I've put the volume per atom, lattice parameter c and formation energy of 8 crystals of the NiAs type into the table below. The figures come from PET-OMat-S calculations run in UPET 0.3.1.

```json
[
  {"crystal": "LaI", "volume per atom (Å³)": 33.250, "c (Å)": 9.718, "formation energy (eV/atom)": -1.182},
  {"crystal": "InAs", "volume per atom (Å³)": 24.117, "c (Å)": 6.984, "formation energy (eV/atom)": 0.000},
  {"crystal": "MnAs", "volume per atom (Å³)": 15.819, "c (Å)": 5.269, "formation energy (eV/atom)": -0.251},
  {"crystal": "RhTe", "volume per atom (Å³)": 20.328, "c (Å)": 5.727, "formation energy (eV/atom)": -0.304},
  {"crystal": "MgSe", "volume per atom (Å³)": 20.967, "c (Å)": 6.461, "formation energy (eV/atom)": -1.224},
  {"crystal": "MoP", "volume per atom (Å³)": 14.524, "c (Å)": 6.455, "formation energy (eV/atom)": -0.587},
  {"crystal": "FeSb", "volume per atom (Å³)": 17.478, "c (Å)": 5.002, "formation energy (eV/atom)": 0.031},
  {"crystal": "GaN", "volume per atom (Å³)": 10.016, "c (Å)": 5.118, "formation energy (eV/atom)": 0.086}
]
```

The volume per atom ranges from 10.016 Å³ for GaN up to 33.250 Å³ for LaI. Broadly, the larger the lattice parameter c, the larger the volume per atom, though the rule is not strict. Take MoP and FeSb, which do not fit: the lattice parameter c of MoP is larger (6.455 Å, against 5.002 Å for FeSb), whilst its volume per atom is smaller (14.524 Å³, against 17.478 Å³).